### Sheets that contain iodine, electron affinity and minimum direct gap

For 8 sheets that contain iodine I calculated the electron affinity and minimum direct gap with HSE06@PBE, using GPAW. The results are in the table below. All structures come from an earlier relaxation with rev-vdW-DF2.

```
crystal,form,electron affinity (eV),minimum direct gap (eV)
TlI,single layer,2.281,3.4
InI,single layer,2.395,2.9
GeI2,2 layers,3.426,2.9
PbI2,4 layers,3.618,3.0
GeSnPI,single layer,3.905,1.5
Ge2IN,2 layers,4.070,1.4
PbIF,2 layers,4.111,2.8
TlAuI4,single layer,5.082,1.4
```

Ge2IN and PbIF are close in electron affinity, at 4.070 eV and 4.111 eV, yet their minimum direct gaps are 1.4 eV and 2.8 eV. Where the electron affinity is larger, the minimum direct gap is usually smaller. One case against the trend: for PbI2 the electron affinity is 3.618 eV and the minimum direct gap is 3.0 eV, for InI the electron affinity is 2.395 eV and the minimum direct gap is 2.9 eV. The larger electron affinity here comes with the larger minimum direct gap. Averaged over the 3 crystals that contain germanium, the minimum direct gap is 1.9 eV, against 2.7 eV for the rest.